Calculated minimum direct gap and effective electron mass of crystals of three elements

Below are 15 crystals of three elements with their minimum direct gap and effective electron mass. All values are calculated, with PBE in PySCF 2.15.1. The crystal structures come from an earlier relaxation with r2SCAN.

| crystal | structure | minimum direct gap (eV) | electron mass (mₑ) |
|---|---|---|---|
| HfSi7C8 | Pm | 1.85 | 0.423 |
| CsLi3S2 | P-3m1 | 2.90 | 0.420 |
| AlBN2 | P-4m2 | 3.17 | 0.414 |
| AlGa2P3 | P3m1 | 1.79 | 0.385 |
| Al3As2P | P3m1 | 2.20 | 0.349 |
| Si7SnC8 | Pm | 1.73 | 0.341 |
| CsCaBr3 | cubic perovskite | 4.77 | 0.328 |
| Cs2IBr | P4/mmm | 3.85 | 0.293 |
| Au3AsS3 | R3m | 0.68 | 0.240 |
| CsPbBr3 | cubic perovskite | 1.78 | 0.222 |
| Pb3SeS2 | I4/mmm | 0.38 | 0.139 |
| CsSnBr3 | cubic perovskite | 0.60 | 0.128 |
| CsGeBr3 | cubic perovskite | 0.65 | 0.125 |
| AlGa2As3 | P3m1 | 0.78 | 0.051 |
| AlGa2Sb3 | P3m1 | 0.31 | 0.023 |

Of the crystals listed, HfSi7C8 has the largest effective electron mass (0.423 mₑ) and AlGa2Sb3 the smallest effective electron mass (0.023 mₑ). Where the minimum direct gap is larger, the effective electron mass tends to be larger too.

One deviation concerns CsCaBr3 and HfSi7C8: with 4.77 eV against 1.85 eV, CsCaBr3 has the larger minimum direct gap, yet its effective electron mass, 0.328 mₑ, is smaller than the 0.423 mₑ of HfSi7C8. For the crystals that contain gallium, 3 in all, the effective electron mass averages 0.153 mₑ, while the others average 0.285 mₑ.